Calculated basal-plane product of resistivity and mean free path and volume per atom of crystals of two elements

With Quantum ESPRESSO, the basal-plane product of resistivity and mean free path and volume per atom were computed at the PBE level for 14 crystals of two elements, which are collected in the following table.

<table>
<tr><th>crystal</th><th>structure</th><th>basal-plane product of resistivity and mean free path (×10⁻¹⁶ Ω m²)</th><th>volume per atom (Å³)</th></tr>
<tr><td>CrB2</td><td>P6/mmm</td><td>6.78</td><td>7.67</td></tr>
<tr><td>BeNi</td><td>CsCl type</td><td>6.90</td><td>8.92</td></tr>
<tr><td>CoCu</td><td>WC type</td><td>5.79</td><td>11.45</td></tr>
<tr><td>AlCo</td><td>CsCl type</td><td>17.32</td><td>11.57</td></tr>
<tr><td>AlNi</td><td>CsCl type</td><td>7.29</td><td>12.09</td></tr>
<tr><td>TaNi2</td><td>I4/mmm</td><td>12.56</td><td>13.25</td></tr>
<tr><td>CoPd</td><td>R-3m</td><td>5.87</td><td>13.43</td></tr>
<tr><td>NbMo</td><td>P4/nmm</td><td>6.66</td><td>16.81</td></tr>
<tr><td>ZrAl2</td><td>P6/mmm</td><td>21.77</td><td>18.11</td></tr>
<tr><td>Ca2N</td><td>R-3m</td><td>22.46</td><td>24.06</td></tr>
<tr><td>CsO2</td><td>I4/mmm</td><td>24.93</td><td>24.27</td></tr>
<tr><td>CaAg</td><td>CsCl type</td><td>9.35</td><td>25.67</td></tr>
<tr><td>Sr2N</td><td>R-3m</td><td>26.07</td><td>29.86</td></tr>
<tr><td>Ba2N</td><td>R-3m</td><td>25.25</td><td>35.72</td></tr>
</table>

Of all entries, Sr2N has the largest basal-plane product of resistivity and mean free path, at 26.07 ×10⁻¹⁶ Ω m², and CoCu the smallest, at 5.79 ×10⁻¹⁶ Ω m². A tendency is seen for the basal-plane product of resistivity and mean free path to be larger where the volume per atom is larger. An exception to this tendency is NbMo: its volume per atom is larger than that of AlCo (16.81 Å³ against 11.57 Å³), yet its basal-plane product of resistivity and mean free path is smaller (6.66 ×10⁻¹⁶ Ω m² against 17.32 ×10⁻¹⁶ Ω m²). A further exception is found for CoPd and BeNi: the volume per atom of CoPd is larger (13.43 Å³ against 8.92 Å³), yet its basal-plane product of resistivity and mean free path is smaller (5.87 ×10⁻¹⁶ Ω m² against 6.90 ×10⁻¹⁶ Ω m²). For the series Ca2N 22.46 ×10⁻¹⁶ Ω m², Sr2N 26.07 ×10⁻¹⁶ Ω m², Ba2N 25.25 ×10⁻¹⁶ Ω m², where only one element changes down its group, the basal-plane product of resistivity and mean free path is not found to vary monotonically. A mean basal-plane product of resistivity and mean free path of 24.59 ×10⁻¹⁶ Ω m² is obtained for the 3 crystals that contain nitrogen, compared with 11.38 ×10⁻¹⁶ Ω m² for the others.